The values in the following table are the surface energy and mean nearest-neighbour distance of 12 films with (100) faces that contain oxygen. I obtained them from MACE-MPA-0 calculations carried out in MACE 0.3.16.

| crystal | crystal structure | film | surface energy (J/m²) | mean nearest-neighbour distance (Å) |
|---|---|---|---|---|
| Ca4P2O(100) | I4/mmm | 6.7 Å | 0.8 | 2.5424 |
| Bi2SO2(100) | I4/mmm | 7.6 Å | 0.4 | 2.3152 |
| Sr2ZrHfO6(100) | I4/m | 8.6 Å | 1.1 | 2.1361 |
| Ag2PdO2(100) | Immm | 10.7 Å | 1.1 | 2.1273 |
| SrHfO3(100) | I4/mcm | 5.8 Å | 1.0 | 2.0961 |
| SrCu2O3(100) | Cmmm | 5.9 Å | 0.8 | 2.0068 |
| PtRuO4(100) | Cmmm | 12.9 Å | 1.0 | 1.9727 |
| MgZnO2(100) | Ama2 | 11.5 Å | 1.3 | 1.9435 |
| Ga2O3(100) | Pbcn | 3.7 Å | 1.2 | 1.9177 |
| TeO2(100) | P4_12_12 | 7.3 Å | 0.4 | 1.8889 |
| NbCuO3(100) | C2/m | 10.2 Å | 0.4 | 1.8789 |
| SiGeO4(100) | P-42_1m | 6.5 Å | 1.0 | 1.7794 |

I find no clear connection between mean nearest-neighbour distance and surface energy among these crystals. Compare Ga2O3(100) and TeO2(100): similar mean nearest-neighbour distance, 1.9177 Å and 1.8889 Å, but distinctly different surface energy, 1.2 J/m² and 0.4 J/m².